**Arsenic vacancies: maximum shift of a host atom, defect formation energy and outward shift of the neighbours**

The maximum shift of a host atom, defect formation energy and outward shift of the neighbours of 9 arsenic vacancies were calculated with SevenNet-l3i5, using SevenNet, and are given in the table.

```
crystal     crystal structure                                                                  defect  max. shift of a host atom (Å)  defect formation energy (eV)  mean outward shift of neighbours (Å)
Al5As3P2                  R3m                              As vacancy (site 3 of 3), cell of 39 atoms                          0.595                         3.664                                -0.346
Al2AsP                   P3m1                              As vacancy (site 2 of 2), cell of 31 atoms                          0.234                         3.491                                -0.032
AlGa2AsP2                P3m1                                            As vacancy, cell of 23 atoms                          0.197                         3.379                                -0.166
Al3SbAs2                I-4m2                                            As vacancy, cell of 53 atoms                          0.565                         3.350                                -0.469
TaNb5As6                P-6m2                              As vacancy (site 3 of 3), cell of 35 atoms                          0.058                         3.299                                -0.021
Nb2AsP                   Imm2  As vacancy, −0.75% biaxial strain in the (001) plane, cell of 35 atoms                          0.063                         2.938                                -0.007
Al2GaSbAs2               P3m1                    As vacancy (next to 1 Al and 3 Ga), cell of 23 atoms                          1.462                         2.631                                -0.490
Zr2As3Se                 P4mm                              As vacancy (5-fold site), cell of 23 atoms                          0.122                         2.010                                 0.110
GaIn3As2P2               P3m1                    As vacancy (next to 1 Ga and 3 In), cell of 31 atoms                          0.522                         1.941                                -0.346
```

Of all entries, the As vacancy in Zr2As3Se has the largest outward shift of the neighbours, 0.110 Å, and the As vacancy in Al2GaSbAs2 the smallest outward shift of the neighbours, -0.490 Å. On the whole, maximum shift of a host atom runs against outward shift of the neighbours: the larger the outward shift of the neighbours, the smaller the maximum shift of a host atom, with exceptions. One exception: the outward shift of the neighbours of the As vacancy in Zr2As3Se is larger than that of the As vacancy in TaNb5As6, 0.110 Å against -0.021 Å, yet its maximum shift of a host atom, 0.122 Å, is larger than 0.058 Å. For the 5 crystals that contain aluminium, mean outward shift of the neighbours is -0.301 Å. For all others it is -0.066 Å.

The defect energies are for neutral defects, with atoms exchanged with the pure elements.